**Maximum atomic spin moments of crystals that contain niobium**

For 6 crystals that contain niobium, we calculated the maximum atomic spin moments with AM05 as implemented in VASP 6.6.1. Structural relaxation was carried out earlier with a separate method, PBEsol. The calculations do not provide the mean atomic mass. It is obtained from the formula of each crystal.

| crystal | max. spin moment of an atom (μB) | mean atomic mass (u) |
|---|---|---|
| NbCrN2 (P4/mmm) | 2.318 | 43.2 |
| TaNbV2O8 (C222) | 1.683 | 42.0 |
| Ti2NbVO8 (Pmmm) | 1.221 | 30.6 |
| ZrNbVN3 (Imm2) | 0.607 | 46.2 |
| TiNb2VS8 (Cm) | 0.555 | 45.1 |
| NbVIr2O8 (Pmmm) | 0.000 | 54.7 |

A higher mean atomic mass generally goes with a smaller maximum atomic spin moment, although not in every case. The tendency does not hold for NbCrN2 and Ti2NbVO8. Although NbCrN2 has a higher mean atomic mass, 43.2 u compared with 30.6 u, its maximum atomic spin moment of 2.318 μB is larger than the 1.221 μB of Ti2NbVO8. The largest maximum atomic spin moment in the table belongs to NbCrN2, at 2.318 μB, and the smallest maximum atomic spin moment to NbVIr2O8, at 0.000 μB.